### Point defects in crystals that contain germanium: calculated maximum atomic spin moment and density of states near the Fermi level

Calculations with PBEsol in GPAW 26.7.0 give the maximum atomic spin moment and density of states near the Fermi level listed below for 7 point defects in crystals that contain germanium.

| crystal | crystal structure | defect | max. spin moment of an atom (μB) | DOS within 0.4 eV of the Fermi level (states/eV per atom) |
|---|---|---|---|---|
| GeFe2O4 | spinel | Al-doped, cell of 28 atoms | 3.58 | 0.43 |
| Mn2IrGe | F-43m | As-doped, cell of 32 atoms | 3.10 | 0.70 |
| MnAlGe | P4/nmm | 12.5% Mg | 2.04 | 0.48 |
| Mn2Ge | P6_3/mmc | 16.7% As | 1.97 | 0.97 |
| Mn3Ge | Cu3Au type | Ge vacancy, cell of 31 atoms | 1.81 | 1.24 |
| FeGe | P6/mmm | 11.1% Si | 1.37 | 0.80 |
| Co2Ge | Pnma | 25% As | 0.56 | 1.00 |

The density of states near the Fermi level ranges from 0.43 states/eV per atom for Al-doped GeFe2O4 to 1.24 states/eV per atom for the Ge vacancy in Mn3Ge. The table shows a tendency for the maximum atomic spin moment to be smaller in crystals whose density of states near the Fermi level is higher. The tendency does not hold for every pair. For As-doped Mn2IrGe, the density of states near the Fermi level is higher than for MnAlGe with 12.5% Mg (0.70 states/eV per atom and 0.48 states/eV per atom), but the maximum atomic spin moment is larger (3.10 μB and 2.04 μB).